Calculated values of distance to the site's neighbours and change in volume per atom follow for 13 point defects in crystals that contain titanium. Method: PBEsol. Program: GPAW.

```
crystal     crystal structure                                          defect  mean distance to neighbours (Å)  change in volume (%)
Ti2GeC               P6_3/mmc                                          25% Si                           2.6447                 5.094
ZrTi2C               P6_3/mmc                                           25% P                           2.3903                 4.086
HfTi3O8                  Cmmm                                         12.5% N                           2.0425                 2.051
ZrHf2TiSi4                 Pm  25% Y, +4.5% biaxial strain in the (001) plane                           2.8107                 1.937
HfTi3N2                Pmn2_1                                           25% C                           2.1407                 1.513
TiPdSi2                P4/mmm                                          25% Ga                           2.7229                 0.795
TiNbRu2                P4/mmm   25% Ag, +1% biaxial strain in the (001) plane                           2.7737                 0.169
HfTiGe2                  Amm2                                          25% Zr                           2.9624                 0.112
Ti5Ga3               P6_3/mcm                                        8.33% Zn                           2.7614                -0.160
TiAl4Cu                I4/mmm                      Si-doped, cell of 24 atoms                           2.6332                -1.357
KTiCuN2                 P-4m2                                          25% Sr                           2.7757                -1.716
TiSi4C5                    Cm                       B-doped, cell of 30 atoms                           1.7337                -2.401
HfTiSi2                P2_1/m                                           25% W                           2.6274                -2.797
```

There is no clear relation between the distance to the site's neighbours and the change in volume per atom in this table. The 3 crystals that contain carbon have a mean change in volume per atom of 2.260 %. The others average 0.055 %. Ti2GeC with 25% Si has the largest change in volume per atom in the table, at 5.094 %, and HfTiSi2 with 25% W the smallest, at -2.797 %. ZrHf2TiSi4 with 25% Y (2.8107 Å) and KTiCuN2 with 25% Sr (2.7757 Å) are close in distance to the site's neighbours, yet their change in volume per atom values, 1.937 % and -1.716 %, differ clearly.